# Crystals that contain phosphorus: mean nearest-neighbour distance, band gap, formation energy and density

The table below gives the mean nearest-neighbour distance, band gap, formation energy and density of 10 crystals that contain phosphorus, calculated with PBE+D3(BJ) in Quantum ESPRESSO.

```
crystal      structure  mean nearest-neighbour distance (Å)  band gap (eV)  formation energy (eV/atom)  density (g/cm³)
Li2P3             C2/m                                2.263           0.83                       -0.35             1.98
Al6PN5           P-6m2                                1.904           1.26                       -0.28             2.21
AlIn2As2P        I-4m2                                2.513           0.63                       -0.25             4.75
B2PN              Cmm2                                1.559           0.62                       -0.23             2.20
AlGa2B3P3N3      P-62m                                1.830           0.22                       -0.20             3.17
GeSnP2             R3m                                2.396           0.31                        0.08             4.01
Al2As3P4N3        P3m1                                2.120           0.00                        0.22             2.31
AlB3P4            Imm2                                1.910           0.00                        0.24             2.26
InB3P2N2          Pmm2                                1.649           0.00                        0.26             3.44
InPN2             P3m1                                1.813           0.00                        0.29             5.18
```

There is a general tendency for the band gap to be smaller where the formation energy is higher, although the pattern is not strict. One departure from the trend involves Al6PN5 and Li2P3. The formation energy is -0.28 eV/atom for Al6PN5 and -0.35 eV/atom for Li2P3, whereas the band gap is 1.26 eV and 0.83 eV respectively, so the band gap of Al6PN5 is larger despite its higher formation energy.